Crystals that contain nitrogen, with calculated density and elastic constant C11

For 14 crystals that contain nitrogen, the density and elastic constant C11 given here were computed at the PET-OMAD-S level using UPET 0.3.1.

```
crystal     structure  density (g/cm³)  C11 (GPa)
LaHfN2           R-3m            10.17        283
Zr4Al2CN        P-3m1             5.60        230
Zr2NbC2N        P-3m1             7.34        430
Zr2Ti4NbN7       R-3m             6.59        435
Al2GaInBN5        R3m             4.96        181
Ba2N             R-3m             4.64         43
ScAlN2          P-4m2             3.38        288
Pt2BrN          P-4m2            12.38        168
InBPN            P3m1             5.15        229
GaN         rock salt             7.39        367
Ti4AlInN2       P-6m2             5.58        260
Zr2Ta2CN         P3m1            10.76        325
Al2GaN3         P-3m1             5.29        554
TaW2MoN4         P3m1            12.22        298
```

No clear relation between the density and the elastic constant C11 is apparent in this table. Among the crystals listed, Pt2BrN has the highest density, at 12.38 g/cm³, while ScAlN2 has the lowest, at 3.38 g/cm³.